## Computed density of states near the Fermi level and volume per atom of selected crystals of space group R-3m that contain gold

Calculations with PBE in VASP provided the density of states near the Fermi level and volume per atom of the 9 crystals of space group R-3m that contain gold in the table.

| crystal | DOS within 0.2 eV of the Fermi level (states/eV per atom) | volume per atom (Å³) |
|---|---|---|
| FeAu | 0.9 | 15.3 |
| Mg2Cu3Au | 0.4 | 15.7 |
| AuPd3 | 1.7 | 16.0 |
| ZrZn2AuPd4 | 0.6 | 16.2 |
| AgAu | 0.3 | 17.8 |
| AgAu4 | 0.3 | 17.9 |
| Ga6AgAu | 0.4 | 19.5 |
| InAu3O2 | 0.0 | 20.5 |
| BaAu4As2 | 0.2 | 22.8 |

Crystals with a larger volume per atom tend to have a lower density of states near the Fermi level, although not without exception. Although the volume per atom of Ga6AgAu (19.5 Å³) is larger than that of AgAu (17.8 Å³), the density of states near the Fermi level of Ga6AgAu (0.4 states/eV per atom) is higher than that of AgAu (0.3 states/eV per atom).